Calculated values for zinc-doped crystals that contain arsenic, substitution energy and change in volume per atom

This memo covers 11 zinc-doped crystals that contain arsenic. Their substitution energy and change in volume per atom come from PET-MAD-S 1.6 calculations run in UPET 0.3.1 and are given in the table that follows.

<table>
<tr><th>crystal</th><th>crystal structure</th><th>defect</th><th>substitution energy (eV)</th><th>change in volume (%)</th></tr>
<tr><td>In2B2AsP3</td><td>Pm</td><td>Zn-doped, cell of 32 atoms</td><td>-0.48</td><td>-2.27</td></tr>
<tr><td>Ga3BiAs2</td><td>Cm</td><td>Zn-doped, cell of 24 atoms</td><td>0.16</td><td>-0.72</td></tr>
<tr><td>AlGa2In2As5</td><td>R3m</td><td>Zn-doped, cell of 30 atoms</td><td>0.32</td><td>-1.86</td></tr>
<tr><td>GaAs</td><td>wurtzite</td><td>Zn-doped, cell of 48 atoms</td><td>0.40</td><td>-0.22</td></tr>
<tr><td>GaIn2SbAs2</td><td>P3m1</td><td>Zn-doped, cell of 24 atoms</td><td>0.46</td><td>-0.54</td></tr>
<tr><td>GaAlAs2</td><td>Cm</td><td>Zn-doped, cell of 36 atoms</td><td>0.47</td><td>-0.25</td></tr>
<tr><td>Ga3AlAs4</td><td>Pmm2</td><td>Zn-doped, cell of 32 atoms</td><td>0.48</td><td>-0.31</td></tr>
<tr><td>GaBAsP</td><td>R3m</td><td>Zn-doped, −1.2% biaxial strain in the (0001) plane, cell of 28 atoms</td><td>0.59</td><td>0.06</td></tr>
<tr><td>Al3Ga2SbAs4</td><td>R3m</td><td>Zn-doped, cell of 40 atoms</td><td>0.72</td><td>-0.21</td></tr>
<tr><td>AlGaIn2As4</td><td>P3m1</td><td>Zn-doped, cell of 32 atoms</td><td>0.85</td><td>-0.41</td></tr>
<tr><td>ScAlAs2</td><td>R-3m</td><td>Zn-doped, cell of 28 atoms</td><td>0.90</td><td>-0.04</td></tr>
</table>

The substitution energy spans a range from -0.48 eV for Zn-doped In2B2AsP3 up to 0.90 eV for Zn-doped ScAlAs2. Sorting by substitution energy and by change in volume per atom gives broadly similar orders, since crystals with a higher substitution energy tend to have a larger change in volume per atom.

Zn-doped AlGaIn2As4 and Zn-doped GaAs go against this tendency. The substitution energy of Zn-doped AlGaIn2As4 (0.85 eV) is higher than that of Zn-doped GaAs (0.40 eV), yet its change in volume per atom (-0.41 %) is smaller than the change in volume per atom of Zn-doped GaAs (-0.22 %). Averaged over the 6 crystals that contain aluminium, the substitution energy is 0.62 eV, compared with 0.23 eV for the remaining crystals.

The defect energies are for neutral defects, with atoms exchanged against the pure elements.